Each of the 9 crystals of three elements in this table comes with its elastic constant C13 and Young's modulus, as calculated with PBEsol in VASP.

```
crystal            C13 (GPa)  Young's modulus (GPa)
Ta2NbN3 (R32)          156.2                 600.12
Mg2Ni3B (R-3m)          84.8                 209.34
Al5CoNi4 (P4/mmm)      155.1                 200.95
MgFeO2 (P4/mmm)         36.2                 152.58
Pb3Se2S (P-3m1)         43.6                  78.70
Ge4TeSe3 (R3m)          29.8                  76.02
BaCd2As2 (P-3m1)        29.7                  72.38
Co2IN (P-4m2)           79.8                  35.64
CdSn2Cl6 (P-31m)        33.7                  25.41
```

Ta2NbN3 has the highest elastic constant C13 in the table, at 156.2 GPa, and BaCd2As2 the lowest, at 29.7 GPa. The elastic constant C13 generally follows the Young's modulus. Crystals with a higher Young's modulus mostly show a higher elastic constant C13, even if not all of them do. Compare MgFeO2 with Co2IN. MgFeO2 has a higher Young's modulus, 152.58 GPa against 35.64 GPa, and still its elastic constant C13, at 36.2 GPa, is lower than that of Co2IN, at 79.8 GPa.